Point defects in crystals that contain aluminium: distance to the site's neighbours and maximum atomic spin moment

Below are the distance to the site's neighbours and maximum atomic spin moment for 10 point defects in crystals that contain aluminium. All values were calculated with PBEsol using VASP.

| crystal | crystal structure | defect | mean distance to neighbours (Å) | max. spin moment of an atom (μB) |
|---|---|---|---|---|
| GaAl3N4 | Cm | Cd-doped, cell of 32 atoms | 2.170 | 0.18 |
| Al4Co2NiAg | Pmmm | 12.5% Au | 2.550 | 0.60 |
| AlFe2O4 | spinel | Ti-doped, cell of 28 atoms | 1.839 | 3.76 |
| Al2O3 | R-3c | Cu-doped, cell of 40 atoms | 1.986 | 0.89 |
| ScAlGa2O6 | R3 | 16.7% N | 2.039 | 0.50 |
| AlP | zinc blende | Pb-doped, cell of 32 atoms | 2.655 | 0.10 |
| AlSb | wurtzite | Ti-doped, cell of 36 atoms | 2.696 | 0.81 |
| Al2CoNi | Cmmm | Ga-doped, +0.5% biaxial strain in the (001) plane, cell of 32 atoms | 2.685 | 0.26 |
| VAl3 | I4/mmm | 20% Cr | 2.723 | 0.90 |
| AlCuSi2O6 | C2/c | Ge-doped, cell of 40 atoms | 1.910 | 0.28 |

- Looking at the distance to the site's neighbours column, the largest value belongs to VAl3 with 20% Cr (2.723 Å) and the smallest to Ti-doped AlFe2O4 (1.839 Å).
- The maximum atomic spin moment and the distance to the site's neighbours show no clear relation in this table.
- Although Cu-doped Al2O3 and VAl3 with 20% Cr match closely in maximum atomic spin moment, at 0.89 μB and 0.90 μB, their distance to the site's neighbours is clearly different, 1.986 Å against 2.723 Å.